The table below holds the volume per atom and band gap of 10 crystals of space group P1 that contain tellurium, obtained from PBE calculations performed in VASP 6.6.1. Some of the crystals considered here are hypothetical, and calculations of this type cannot show whether they can be prepared.

| crystal | volume per atom (Å³) | band gap (eV) |
|---|---|---|
| Be3TeF4 | 18 | 3.91 |
| Mg5ZnBe4Te8Se2 | 27 | 2.23 |
| Bi2Te2O3 | 26 | 0.91 |
| Pb4TeSe3 | 32 | 0.53 |
| SnTe | 33 | 0.11 |
| Zn4Ag4SiSnTe6Se4 | 29 | 0.00 |
| NbMoTe4 | 28 | 0.00 |
| InAg9Te8Se2 | 25 | 0.00 |
| In5Bi7Te5Se7 | 32 | 0.00 |
| Mg3Te | 24 | 0.00 |

No consistent trend connects the volume per atom with the band gap here.